**Outward shift of the neighbours and maximum shift of a host atom across point defects in crystals that contain bismuth**

Using SevenNet at the SevenNet-l3i5+D3(BJ) level, we have calculated the outward shift of the neighbours and maximum shift of a host atom of 6 point defects in crystals that contain bismuth, and the table below sets them side by side.

```
crystal     crystal structure                                                defect  mean outward shift of neighbours (Å)  max. shift of a host atom (Å)
ScBiSb2Te6                  –     Te vacancy (site 2 of 6), sheet, cell of 19 atoms                                  0.15                          0.421
LaSc2BiO6                  R3             O vacancy (3-fold site), cell of 29 atoms                                  0.14                          0.715
BiSbTe2Se                  Cm  Sb vacancy (next to 4 Se and 2 Te), cell of 29 atoms                                  0.11                          0.368
Bi2SeO5                  Aem2            Bi vacancy (site 2 of 3), cell of 31 atoms                                  0.10                          0.659
BiAsO4                 I4_1/a                          Bi vacancy, cell of 23 atoms                                  0.06                          0.238
BiSb3Te3S3                R3m           Te vacancy (next to 3 Sb), cell of 29 atoms                                 −0.20                          0.274
```

We can see a general tendency here: where the maximum shift of a host atom is larger, the outward shift of the neighbours is mostly larger as well. Looking closely, the O vacancy in LaSc2BiO6 and the Te vacancy in ScBiSb2Te6 do not fit the pattern. The maximum shift of a host atom is 0.715 Å for the O vacancy in LaSc2BiO6 and 0.421 Å for the Te vacancy in ScBiSb2Te6, while the outward shift of the neighbours is 0.14 Å for the O vacancy in LaSc2BiO6 and 0.15 Å for the Te vacancy in ScBiSb2Te6, so the outward shift of the neighbours of the O vacancy in LaSc2BiO6 is smaller. In the table, the O vacancy in LaSc2BiO6 has the largest maximum shift of a host atom and the Bi vacancy in BiAsO4 the smallest, with values of 0.715 Å and 0.238 Å respectively.